Calculated net spin moment per atom, volume per atom and density of crystals that contain niobium

For 6 crystals that contain niobium, net spin moment per atom, volume per atom and density were calculated with PBE using GPAW. The results are given below. Mean atomic mass is given for reference and is fixed by the formula of each crystal.

| crystal | net moment per atom (μB) | mean atomic mass (u) | volume per atom (Å³) | density (g/cm³) |
|---|---|---|---|---|
| TaNbCo4 (F-43m) | 0.19 | 84.93 | 12.7 | 11.10 |
| TaNbMnMo3 (R3m) | 0.29 | 102.77 | 16.3 | 10.49 |
| NbVO4 (P2_1/c) | 0.33 | 34.64 | 10.2 | 5.63 |
| NbFe (CsCl type) | 0.47 | 74.38 | 14.5 | 8.53 |
| NbCrCN (R3m) | 0.48 | 42.73 | 10.0 | 7.08 |
| ScNbFe4 (P-6m2) | 0.98 | 60.21 | 13.7 | 7.30 |

Of all entries, TaNbMnMo3 shows the largest volume per atom (16.3 Å³) and NbCrCN the smallest (10.0 Å³). Crystals with a larger volume per atom tend to have a higher mean atomic mass as well. Compared with NbCrCN, NbVO4 has a larger volume per atom (10.2 Å³ against 10.0 Å³) but a lower mean atomic mass (34.64 u against 42.73 u), contrary to the tendency. PBE usually gives volumes slightly larger than measured, and so densities slightly too low.